For this exercise, the density and volume per atom of 6 crystals of space group C2/m that contain oxygen were calculated with PBE+D3(BJ), using the unnamed plane-wave code, and collected in the table below.

| crystal | density (g/cm³) | volume per atom (Å³) |
|---|---|---|
| SiO2 | 3.48 | 9.563 |
| Al2O3 | 3.58 | 9.471 |
| TiO2 | 3.88 | 11.379 |
| NiO2 | 4.90 | 10.241 |
| Ga2O3 | 5.78 | 10.766 |
| SnO2 | 6.25 | 13.337 |

At one end of the range stood SnO2, with a volume per atom of 13.337 Å³, the largest volume per atom in the table. At the other end stood Al2O3, with 9.471 Å³. As a rule, though not without exceptions, the crystals with the larger volume per atom were also those with the higher density. One exception was SiO2. Its volume per atom of 9.563 Å³ was larger than the 9.471 Å³ of Al2O3, but its density of 3.48 g/cm³ was lower than the 3.58 g/cm³ of Al2O3. The density was computed as the mean atomic mass divided by the volume per atom. The factor 1.6605 converted the ratio from u per Å³ to g/cm³.